For 14 crystals that contain nitrogen we compute the elastic constant C11, elastic constant C44 and formation energy with LDA, using CP2K, and collect the results in the table below.

| crystal | structure | C11 (GPa) | C44 (GPa) | formation energy (eV/atom) |
|---|---|---|---|---|
| Sn3N4 | I-43d | 142.58 | 95 | 0.0081 |
| InN | zinc blende | 184.14 | 83 | −0.1970 |
| Al3P2N | P3m1 | 173.66 | 46 | −0.7108 |
| Al4P3N | P-43m | 160.01 | 76 | −0.7394 |
| GaN | zinc blende | 284.76 | 157 | −0.8040 |
| KYMgN2 | P-4m2 | 110.30 | 3 | −0.8758 |
| MgSiN2 | P3m1 | 310.01 | 64 | −1.1222 |
| Al4PN3 | P-43m | 233.12 | 123 | −1.2006 |
| AlNO4 | I-4 | 103.17 | 34 | −1.3901 |
| YAlN2 | P-6m2 | 214.15 | 125 | −1.4394 |
| BN | wurtzite | 980.00 | 348 | −1.6243 |
| Sc2AlN3 | P-3m1 | 468.12 | 154 | −2.0999 |
| Sc3AlN4 | Pm-3m | 441.27 | 190 | −2.1064 |
| YN | rock salt | 368.92 | 132 | −2.1652 |

The table shows a general tendency for the elastic constant C11 to rise as the elastic constant C44 rises. Sn3N4 and MgSiN2 depart from the trend. With an elastic constant C44 of 95 GPa, Sn3N4 exceeds MgSiN2 (64 GPa), yet the elastic constant C11 of Sn3N4, 142.58 GPa, is lower than that of MgSiN2, 310.01 GPa. The tendency fails again for GaN and YN. GaN has the higher elastic constant C44, 157 GPa against 132 GPa, while its elastic constant C11 of 284.76 GPa remains lower than the 368.92 GPa we find for YN. BN shows the highest elastic constant C11 in the table (980.00 GPa), while AlNO4 shows the lowest (103.17 GPa).